Crystals of three elements: calculated bulk modulus and density

We calculated the bulk modulus and density of 8 crystals of three elements with MACE-MPA-0, using MACE 0.3.16, and the results are collected in the table. The mean atomic mass comes straight from the formula and is not an outcome of the calculations.

```
crystal   structure  mean atomic mass (u)  bulk modulus (GPa)  density (g/cm³)
VCrS4        P222_1                  38.5                18.2              2.7
ZnPbCl6         R-3                  60.7                19.1              3.8
MgCo2O3        P3m1                  31.7               140.1              4.3
Zn7CdO8        Amm2                  43.6               119.8              5.6
MgGa6Fe6     P6/mmm                  59.8               112.1              7.1
TaPO         P2_1/c                  76.0               114.8              8.8
HfNb3Ge4       Pmmn                  93.5               158.8              8.9
TaNbN2           C2                  75.5               407.8             11.5
```

No crystal in the table exceeds TaNbN2 in bulk modulus, which reaches 407.8 GPa there, and none falls below VCrS4, at 18.2 GPa. If we compare the density with the bulk modulus, we find that the two rise together for the most part. One exception is MgGa6Fe6 compared with MgCo2O3. Although the density of MgGa6Fe6 is higher, at 7.1 g/cm³ against 4.3 g/cm³, its bulk modulus of 112.1 GPa is lower than the 140.1 GPa of MgCo2O3.